Bulk modulus, mean nearest-neighbour distance and Young's modulus of crystals that contain carbon

The table lists the bulk modulus, mean nearest-neighbour distance and Young's modulus of 8 crystals that contain carbon, calculated with r2SCAN+D3(BJ)-ATM in the unnamed code. The mean atomic mass is not a calculated result. It follows from the chemical formula.

| crystal | bulk modulus (GPa) | mean atomic mass (u) | mean nearest-neighbour distance (Å) | Young's modulus (GPa) |
|---|---|---|---|---|
| ZrTa3C4 (Pm-3m) | 316.68 | 85.26 | 2.254 | 559.6 |
| ZrTaC2 (P4/mmm) | 287.24 | 74.05 | 2.272 | 507.4 |
| TaC (P6_3/mmc) | 272.18 | 96.48 | 2.127 | 196.6 |
| Zr3TaC4 (Pm-3m) | 261.46 | 62.83 | 2.315 | 471.9 |
| Zr2CN (P4/mmm) | 252.78 | 52.12 | 2.317 | 444.4 |
| TaC (zinc blende) | 239.98 | 96.48 | 2.080 | 242.5 |
| ZrC (rock salt) | 234.79 | 51.62 | 2.350 | 419.1 |
| K2PdC2 (P-3m1) | 39.19 | 41.73 | 2.092 | 43.6 |

Most crystals with a higher bulk modulus also have a higher Young's modulus, with some exceptions. The trend does not always hold. TaC (P6_3/mmc) has a higher bulk modulus than Zr2CN (272.18 GPa against 252.78 GPa), yet its Young's modulus is lower: 196.6 GPa compared with 444.4 GPa. Averaged over the 5 crystals that contain tantalum, the bulk modulus is 275.51 GPa. For the remaining crystals it is 175.59 GPa. No crystal in the table exceeds the bulk modulus of ZrTa3C4, 316.68 GPa, and none falls below that of K2PdC2, 39.19 GPa.